# Calculated mean nearest-neighbour distance, elastic constant C12 and minimum optical phonon frequency of crystals that contain gallium

Listed below are 10 crystals that contain gallium with their mean nearest-neighbour distance, elastic constant C12 and minimum optical phonon frequency, calculated in UPET at the PET-OMat-S level. The mean atomic mass follows from the chemical formula and is not a result of the calculations.

```
crystal,structure,mean atomic mass (u),mean nearest-neighbour distance (Å),C12 (GPa),min. optical phonon at Γ (cm⁻¹)
Ta2Ga3,P4/m,114.21,2.6701,97,91.07
Ga3In2Sb5,R3m,104.76,2.7281,26,26.05
Ta2GaFe3,P6_3/mmc,99.86,2.5263,132,60.05
GaPd2,P-62m,94.19,2.6173,138,69.79
Ga2InSb2N,P3m1,85.30,2.4185,208,25.52
LaSmCrGa6,F-43m,84.40,2.6572,30,68.71
GaW4S8,F-43m,81.66,2.3468,64,97.16
Ga3Mo2,P4/m,80.21,2.5797,136,104.84
Ga3B2P5,R3m,38.57,2.1450,51,64.05
Al4Ga3As2N5,R3m,38.36,2.0646,58,28.99
```

In the table, the elastic constant C12 of Ga2InSb2N (208 GPa) is the highest, and that of Ga3In2Sb5 (26 GPa) the lowest. Within this table, knowing the elastic constant C12 of a crystal does not indicate its minimum optical phonon frequency. For GaPd2 and Ga3Mo2, the elastic constant C12 nearly coincides (138 GPa, 136 GPa), while the minimum optical phonon frequency separates them (69.79 cm⁻¹, 104.84 cm⁻¹).